## Table of electron affinity, ionisation energy and band gap for films with (001) faces

The following table contains calculated values: the electron affinity, ionisation energy and band gap of 9 films with (001) faces, obtained with HSE06 in the unnamed code. Before the present calculations, all structures were relaxed with PBE.

| crystal | crystal structure | film | electron affinity (eV) | ionisation energy (eV) | band gap (eV) |
|---|---|---|---|---|---|
| SrCaSi(001) | Pnma | 9.1 Å | 2.05 | 2.64 | 0.590 |
| Si(001) | Ia-3 | 6.7 Å, H-capped | 3.40 | 4.73 | 1.331 |
| In2WO6(001) | P4_2/mnm | 4.8 Å | 3.71 | 6.03 | 2.317 |
| Rb3B3H8Cl4(001) | – | 10 Å, Cl at the surface | 2.22 | 4.63 | 2.415 |
| Mg2ZnO3(001) | Immm | 13.6 Å | 2.40 | 5.28 | 2.872 |
| RbBiO2(001) | C2/c | 10.1 Å | 1.81 | 5.02 | 3.208 |
| Zr3HfO8(001) | Immm | 6.9 Å | 3.17 | 8.46 | 5.298 |
| RbF(001) | rock salt | 17.2 Å | 0.55 | 7.07 | 6.514 |
| CO2(001) | P4_12_12 | 12.7 Å | 2.85 | 10.57 | 7.722 |

In general, a larger band gap goes together with a higher ionisation energy. Not every pair follows this pattern. For RbBiO2(001) the band gap is 3.208 eV and for In2WO6(001) it is 2.317 eV, so RbBiO2(001) has the larger band gap, yet the ionisation energy of RbBiO2(001), 5.02 eV, is lower than the 6.03 eV of In2WO6(001). The band gap is largest for CO2(001), at 7.722 eV, and smallest for SrCaSi(001), at 0.590 eV.